The table below collects the calculated mean nearest-neighbour distance and density of 11 crystals of space group I-4m2, obtained with PBE in GPAW.

| crystal | mean nearest-neighbour distance (Å) | density (g/cm³) |
|---|---|---|
| Si3GeSn2 | 2.543 | 4.22 |
| Cs2RbGa9 | 2.871 | 5.01 |
| PbSb2Te4 | 3.071 | 6.47 |
| HfCoPdSi2 | 2.442 | 9.05 |
| In2SnTe2S2 | 2.713 | 5.63 |
| Cd2PbSe3 | 2.740 | 5.60 |
| SnAs2Te2S2 | 2.728 | 5.42 |
| MnCuSb | 2.634 | 7.09 |
| Si5C | 2.179 | 2.52 |
| Ge2Sn | 2.607 | 5.24 |
| MnTe | 2.708 | 4.96 |

At the top of the range in mean nearest-neighbour distance stands PbSb2Te4 with 3.071 Å, while Si5C, with 2.179 Å, sits at the bottom. Here the mean nearest-neighbour distance and the density appear to vary independently of each other.

These calculations leave open whether all of the crystals can be made. Some of them exist only on paper.